**Screening of crystals that contain aluminium by volume per atom, band gap and density**

This table brings together the volume per atom, band gap and density of 15 crystals that contain aluminium. The numbers come from calculations with r2SCAN in the unnamed plane-wave code. Mean atomic masses are included for reference. They come from the formulas, not from the calculations.

```
crystal,structure,volume per atom (Å³),band gap (eV),mean atomic mass (u),density (g/cm³)
AlSbO3,cubic perovskite,10.335,1.5,39.3,6.32
AlInO3,R3m,10.868,2.9,38.0,5.80
AlGa2N3,R3,11.050,3.1,34.7,5.22
Al2GaInN4,Pmm2,11.798,2.2,36.8,5.18
Ti3AlN2,P6_3/mmc,11.850,0.0,33.1,4.64
NbAlPb2O6,Pmm2,12.340,2.1,63.0,8.48
Ta2Al9W,Fmmm,15.371,0.0,65.7,7.10
Ta2Al3Pt,P6_3/mmc,15.390,0.0,106.3,11.47
Ti3Al,Pmmn,16.634,0.0,42.6,4.26
AlAu,P2_1/m,17.104,0.0,112.0,10.87
YAl4,Imma,18.880,0.0,39.4,3.46
AlGa5As3P2N,Cm,19.530,0.2,56.4,4.79
AlCuSnAs2,Pmmm,22.519,0.0,71.8,5.30
AlIn5Sb4N2,Pm,26.311,0.0,93.0,5.87
AlGaAg2Te4,I-4,30.717,1.2,102.9,5.56
```

As a rule, though not without exceptions, a crystal with a larger volume per atom in this table also has a higher mean atomic mass. Compare Ti3AlN2 with AlSbO3: the volume per atom is larger for Ti3AlN2 (11.850 Å³ against 10.335 Å³), while the mean atomic mass is lower (33.1 u against 39.3 u).